## Calculated Poisson's ratio, mean nearest-neighbour distance and product of resistivity and mean free path for elemental crystals

The numbers in this table are calculated, not measured: Poisson's ratio, mean nearest-neighbour distance and product of resistivity and mean free path for 11 elemental crystals, from PBE runs in SIESTA 5.4.2.

```json
[
  {"crystal": "V (bcc)", "Poisson's ratio": 0.396, "mean nearest-neighbour distance (Å)": 2.6026, "resistivity × mean free path (×10⁻¹⁶ Ω m²)": 3.526},
  {"crystal": "W (bcc)", "Poisson's ratio": 0.294, "mean nearest-neighbour distance (Å)": 2.7634, "resistivity × mean free path (×10⁻¹⁶ Ω m²)": 8.675},
  {"crystal": "Pd (fcc)", "Poisson's ratio": 0.386, "mean nearest-neighbour distance (Å)": 2.7839, "resistivity × mean free path (×10⁻¹⁶ Ω m²)": 4.411},
  {"crystal": "Al (fcc)", "Poisson's ratio": 0.313, "mean nearest-neighbour distance (Å)": 2.8512, "resistivity × mean free path (×10⁻¹⁶ Ω m²)": 4.984},
  {"crystal": "Ta (bcc)", "Poisson's ratio": 0.346, "mean nearest-neighbour distance (Å)": 2.8772, "resistivity × mean free path (×10⁻¹⁶ Ω m²)": 4.291},
  {"crystal": "Ti (fcc)", "Poisson's ratio": 0.368, "mean nearest-neighbour distance (Å)": 2.9128, "resistivity × mean free path (×10⁻¹⁶ Ω m²)": 5.545},
  {"crystal": "Ag (fcc)", "Poisson's ratio": 0.379, "mean nearest-neighbour distance (Å)": 2.9470, "resistivity × mean free path (×10⁻¹⁶ Ω m²)": 8.675},
  {"crystal": "Li (hcp)", "Poisson's ratio": 0.294, "mean nearest-neighbour distance (Å)": 3.0448, "resistivity × mean free path (×10⁻¹⁶ Ω m²)": 9.567},
  {"crystal": "Mg (hcp)", "Poisson's ratio": 0.256, "mean nearest-neighbour distance (Å)": 3.1740, "resistivity × mean free path (×10⁻¹⁶ Ω m²)": 9.544},
  {"crystal": "Zr (fcc)", "Poisson's ratio": 0.351, "mean nearest-neighbour distance (Å)": 3.2082, "resistivity × mean free path (×10⁻¹⁶ Ω m²)": 5.899},
  {"crystal": "Y (fcc)", "Poisson's ratio": 0.253, "mean nearest-neighbour distance (Å)": 3.5738, "resistivity × mean free path (×10⁻¹⁶ Ω m²)": 10.712}
]
```

Y comes out with the largest mean nearest-neighbour distance, 3.5738 Å. The smallest mean nearest-neighbour distance belongs to V, at 2.6026 Å. Mean nearest-neighbour distance and product of resistivity and mean free path tend to go up together here: where the mean nearest-neighbour distance is larger, the product of resistivity and mean free path is mostly larger as well. Not every pair follows it. For Ta the mean nearest-neighbour distance is 2.8772 Å and for W it is 2.7634 Å, but the product of resistivity and mean free path of Ta (4.291 ×10⁻¹⁶ Ω m²) is smaller than that of W (8.675 ×10⁻¹⁶ Ω m²). W and Pd sit side by side in mean nearest-neighbour distance, at 2.7634 Å and 2.7839 Å, but come apart in product of resistivity and mean free path, at 8.675 ×10⁻¹⁶ Ω m² and 4.411 ×10⁻¹⁶ Ω m².